The following table gathers calculated mean nearest-neighbour distance and Debye temperature for 6 crystals of the Cu3Au type. The calculations were performed in SevenNet at the SevenNet-0 level.

| crystal | mean nearest-neighbour distance (Å) | elastic Debye temperature (K) |
|---|---|---|
| MnPd3 | 2.7817 | 255.94 |
| NbZn3 | 2.7912 | 279.90 |
| FeCo3 | 2.5112 | 351.79 |
| MnPt3 | 2.7819 | 212.69 |
| MnNi3 | 2.5165 | 394.05 |
| ThPt3 | 2.9990 | 183.48 |

No crystal in the table exceeds MnNi3 in Debye temperature (394.05 K), and none falls below ThPt3 (183.48 K). A larger mean nearest-neighbour distance tends to go with a lower Debye temperature in this table. Compare NbZn3 with MnPd3: the mean nearest-neighbour distance is larger for NbZn3 (2.7912 Å, against 2.7817 Å), whereas the Debye temperature is higher (279.90 K, against 255.94 K). A steady fall in Debye temperature is seen in the series MnNi3 394.05 K, MnPd3 255.94 K, MnPt3 212.69 K, where only one element changes, moving down its group.